All entries are calculated values: the elastic constant C44, lattice parameter a and elastic constant C11 of 6 crystals of space group P-6m2 that contain sulfur, computed with PET-OMAD-S+D3(BJ) using UPET 0.3.1.

| crystal | C44 (GPa) | a (Å) | C11 (GPa) |
|---|---|---|---|
| WMo3S8 | 26 | 3.1114 | 247 |
| WMoSe2S2 | 29 | 3.1719 | 229 |
| WMoTe2S2 | 32 | 3.2664 | 193 |
| NaTaSeS | 51 | 3.3755 | 164 |
| NaVSeS | 50 | 3.2741 | 154 |
| Al2SeS | 14 | 3.5983 | 101 |

A larger lattice parameter a is, for most entries, accompanied by a lower elastic constant C11. One exception concerns NaTaSeS and NaVSeS. The lattice parameter a is larger for NaTaSeS (3.3755 Å) than for NaVSeS (3.2741 Å), whereas the elastic constant C11 is higher for NaTaSeS (164 GPa) than for NaVSeS (154 GPa). Among the entries, 3 crystals contain molybdenum. Their mean lattice parameter a is 3.1832 Å, against 3.4160 Å for the rest of the table. Calculations such as these cannot establish that every crystal listed can be made. Some of them exist only on paper.